**Minimum direct gaps calculated for crystals that contain gallium**

We report here the minimum direct gaps of 8 crystals that contain gallium, as calculated at the GLLB-SC level in GPAW. Prior to these calculations, all structures were relaxed with PBEsol. The mean atomic mass is not a calculated quantity but follows directly from the chemical formula.

| crystal | minimum direct gap (eV) | mean atomic mass (u) |
|---|---|---|
| Ga2O3 (Pbcn) | 4.67 | 37.49 |
| NaGaO2 (Pna2_1) | 6.04 | 31.18 |
| TaGaO4 (I4_1/amd) | 6.27 | 52.44 |
| Ga3AsP2 (P3m1) | 2.15 | 57.67 |
| Ga2Tl2Te3Se (Fmm2) | 0.91 | 126.25 |
| Ga2AsN (Cm) | 1.01 | 57.09 |
| Ga3AsP2 (Imm2) | 2.31 | 57.67 |
| AlGaO3 (P2_1) | 6.66 | 28.94 |

In general, the mean atomic mass tends to be lower where the minimum direct gap is larger. This tendency is not without exceptions. Ga3AsP2 (Imm2) has a larger minimum direct gap than Ga2AsN (2.31 eV against 1.01 eV), yet its mean atomic mass is higher (57.67 u against 57.09 u). At 6.66 eV, the minimum direct gap of AlGaO3 is the largest in the set. The smallest value, 0.91 eV, belongs to Ga2Tl2Te3Se. Crystals that contain oxygen, of which there are 4, show a mean minimum direct gap of 5.91 eV, against 1.59 eV for the rest of the table.